## Computed ionisation energy and band gap of sheets that contain selenium

The table below lists the ionisation energy and band gap of 11 sheets that contain selenium, calculated with r2SCAN+D3(BJ) in GPAW.

| crystal | form | ionisation energy (eV) | band gap (eV) |
|---|---|---|---|
| Sn3TeSe8 | 2 layers | 5.7 | 0.3 |
| BiSb3Se6 | 2 layers | 5.5 | 0.6 |
| GeSn3Se8 | single layer | 6.2 | 0.7 |
| BiSb3Te3Se3 | single layer | 5.3 | 0.8 |
| ZrHf2Se5S | 2 layers | 6.0 | 0.9 |
| HfSeS | 5 layers | 6.1 | 0.9 |
| Bi2Sb4Te3Se6 | single layer | 5.6 | 1.0 |
| WMoSe2S2 | 3 layers | 5.3 | 1.1 |
| Sb4Se3S3 | 2 layers | 5.5 | 1.2 |
| Pt2SnSe4S2 | 2 layers | 6.0 | 1.5 |
| Ga3In3Se4S2 | single layer | 6.2 | 2.1 |

A mean ionisation energy of 5.5 eV is found for the 4 crystals that contain antimony, compared with 5.9 eV for all other entries. The ionisation energy and the band gap show no clear relation in this table.